**Table: density of states near the Fermi level and work function, films with (101) faces**

The table lists density of states near the Fermi level and work function for 8 films with (101) faces, all calculated with r2SCAN in the unnamed plane-wave code. Geometries: taken from a prior relaxation with PBEsol.

\begin{tabular}{lrrrr}
\hline
crystal & crystal structure & film & DOS within 0.2 eV of the Fermi level (states/eV per atom) & work function (eV) \\
\hline
BaMn2P2(101) & I4/mmm & 3.6 Å & 0.566 & 3.69 \\
Tl2Au(101) & I4/mcm & 11.1 Å & 0.349 & 3.73 \\
TiSb2(101) & I4/mcm & 8.7 Å & 0.591 & 4.14 \\
AgAu(101) & P4/mmm & 11.7 Å & 0.264 & 4.74 \\
FeNi(101) & – & 10 Å, Fe at the surface & 0.681 & 4.97 \\
Zr2Ga(101) & I4/mcm & 4.2 Å & 1.247 & 3.84 \\
CoMo(101) & P4/mmm & 17.0 Å & 0.781 & 5.07 \\
Fe2B(101) & I4/mcm & 4.8 Å & 0.432 & 4.27 \\
\hline
\end{tabular}

Between the density of states near the Fermi level and the work function there is no clear connection in this set.